## Calculated band gap and density across crystals of space group P2_1/c that contain chlorine

For 6 crystals of space group P2_1/c that contain chlorine, the band gap and density listed here were calculated with r2SCAN+D3(BJ), using the unnamed code. The mean atomic mass in the table is not a result of the calculations but follows from the formula.

```json
[
  {"crystal": "AsCl5", "mean atomic mass (u)": 42.03, "band gap (eV)": 1.837, "density (g/cm³)": 2.4},
  {"crystal": "C5Cl4", "mean atomic mass (u)": 22.43, "band gap (eV)": 2.319, "density (g/cm³)": 2.1},
  {"crystal": "NbCl5", "mean atomic mass (u)": 45.03, "band gap (eV)": 2.406, "density (g/cm³)": 2.6},
  {"crystal": "ZnH10C10N2Cl4", "mean atomic mass (u)": 13.53, "band gap (eV)": 2.454, "density (g/cm³)": 1.8},
  {"crystal": "NaNbCl6", "mean atomic mass (u)": 41.07, "band gap (eV)": 2.557, "density (g/cm³)": 2.7},
  {"crystal": "SnH20Se2C8Cl4", "mean atomic mass (u)": 15.28, "band gap (eV)": 3.056, "density (g/cm³)": 2.2}
]
```

Broadly, the density and the mean atomic mass move in the same direction: the higher the one, the higher the other, with some exceptions. One exception is NaNbCl6: its density is higher than that of AsCl5 (2.7 g/cm³ against 2.4 g/cm³), yet its mean atomic mass, 41.07 u, is lower than that of AsCl5, 42.03 u.

Density is mean atomic mass over volume per atom, so AsCl5, whose atoms occupy 29.06 Å³ against 25.29 Å³, is less dense than NaNbCl6 even though its atoms are heavier. At the top of the range in density stands NaNbCl6 with 2.7 g/cm³, while ZnH10C10N2Cl4, with 1.8 g/cm³, sits at the bottom.